The table lists the minimum direct gaps of 12 crystals of four elements, calculated with PBE0@PBE in GPAW 26.7.0. The calculations used structures relaxed at the PBEsol level. Unlike the other columns, the mean atomic mass follows from the chemical formula rather than from calculation.

\begin{tabular}{lrr}
\hline
crystal & mean atomic mass (u) & minimum direct gap (eV) \\
\hline
ZrHfSi2O8 (I-4m2) & 38 & 8.172 \\
Na2HfMoO6 (R3) & 42 & 4.341 \\
AuSbP2O7 (C2) & 45 & 4.717 \\
Zr2SiPbO8 (I-4m2) & 45 & 4.719 \\
Sr2ZrSnO6 (I4/m) & 48 & 6.782 \\
CdPbSe2O6 (Pm) & 57 & 4.966 \\
Be2CdHgS4 (P3m1) & 57 & 2.623 \\
Ba2ZrPbO6 (P4/mmm) & 67 & 2.968 \\
Al3GaSb2As2 (P-4m2) & 68 & 2.147 \\
Mg2Cd4Te5Se (Pmm2) & 101 & 2.586 \\
Mg2ZnHgTe4 (Cm) & 103 & 2.405 \\
LiIn2AgTe4 (I-4) & 107 & 2.234 \\
\hline
\end{tabular}

The minimum direct gap of ZrHfSi2O8, 8.172 eV, is the maximum of the set. The minimum, 2.147 eV, belongs to Al3GaSb2As2. A higher mean atomic mass is mostly accompanied by a smaller minimum direct gap. For Sr2ZrSnO6 and Na2HfMoO6 the trend does not hold: Sr2ZrSnO6 has the higher mean atomic mass (48 u, 42 u for Na2HfMoO6), and its minimum direct gap of 6.782 eV is larger than the 4.341 eV of Na2HfMoO6. CdPbSe2O6 and AuSbP2O7 also depart from the trend. CdPbSe2O6 has the higher mean atomic mass (57 u against 45 u), but its minimum direct gap is larger than that of AuSbP2O7 (4.966 eV against 4.717 eV). Such calculations give no indication of whether every crystal here can be made. Some are hypothetical.